The table lists 6 point defects in crystals that contain gallium with their substitution energy, change in volume per atom and distance to the site's neighbours. We calculate all values with PET-MAD-S 1.6 in UPET.

```
crystal       crystal structure                      defect  substitution energy (eV)  change in volume (%)  mean distance to neighbours (Å)
GaAlN2                   Pmn2_1  Sn-doped, cell of 32 atoms                       1.7                 1.844                             2.04
Al2Ga3As2P3                 R3m  Zn-doped, cell of 30 atoms                       0.6                -0.185                             2.40
Ga6In2Sb3As5               P3m1  Se-doped, cell of 48 atoms                      -1.1                -0.618                             2.66
AlGaAu                     R-3m  Cu-doped, cell of 24 atoms                       0.7                -1.790                             2.53
Ga4SnSb2Te                I-42m   P-doped, cell of 32 atoms                       0.2                -2.981                             2.44
Al5GaSb2P4                   Cm   S-doped, cell of 24 atoms                      -1.7                -3.312                             2.45
```

As a rule, a larger change in volume per atom comes with a higher substitution energy. The rule is a tendency, not a law. Cu-doped AlGaAu has a change in volume per atom of -1.790 % and a substitution energy of 0.7 eV. Zn-doped Al2Ga3As2P3 has a larger change in volume per atom, -0.185 %. Its substitution energy, 0.6 eV, is nonetheless lower. This pair goes against the trend. The 3 crystals that contain antimony have a mean substitution energy of -0.9 eV. The others have a mean of 1.0 eV.